For 10 crystals of space group C2, the table reports band gaps as obtained from calculations with HSE06. These calculations were carried out in VASP 6.6.1. The geometries used here come from an earlier relaxation with r2SCAN. Mean atomic masses are fixed by the composition. They do not depend on the calculations.

| crystal | band gap (eV) | mean atomic mass (u) |
|---|---|---|
| Y2ScIn3N6 | 2.3 | 54 |
| Sc3Ga2InN6 | 2.8 | 39 |
| GeSn3S8 | 3.1 | 57 |
| V4WMoO16 | 2.1 | 34 |
| Ba3CaPd2O6 | 2.1 | 63 |
| ScIn3Bi2N6 | 1.1 | 74 |
| CuAsN2 | 0.0 | 42 |
| Al3GaOs2 | 1.0 | 89 |
| YScTa2O8 | 5.4 | 52 |
| YSc6GaN8 | 1.3 | 34 |

Within this table, the mean atomic mass and the band gap show no evident correlation. The 3 crystals that contain oxygen have a mean band gap of 3.2 eV. The remaining crystals average 1.7 eV.